### Crystals that contain nitrogen: effective electron mass and longitudinal speed of sound

The table below lists the effective electron mass and longitudinal speed of sound of 8 crystals that contain nitrogen, as calculated with r2SCAN in VASP 6.6.1.

```
crystal    structure  electron mass (mₑ)  longitudinal speed of sound (km/s)
MgZrN2          P3m1               0.840                                 7.7
Th2BrN2Cl       P4mm               0.713                                 3.8
GaAl3N4        P-43m               0.447                                 9.6
YSc2InN4        P2/m               0.331                                 7.9
GaAlN2            Cm               0.256                                 8.8
CaMg2N2        P-3m1               0.247                                 8.7
GaN         wurtzite               0.182                                 7.6
Ga3InN4           Cm               0.138                                 6.9
```

The highest longitudinal speed of sound in the table belongs to GaAl3N4 (9.6 km/s), the lowest to Th2BrN2Cl (3.8 km/s). For these crystals, knowing the effective electron mass tells us little about the longitudinal speed of sound.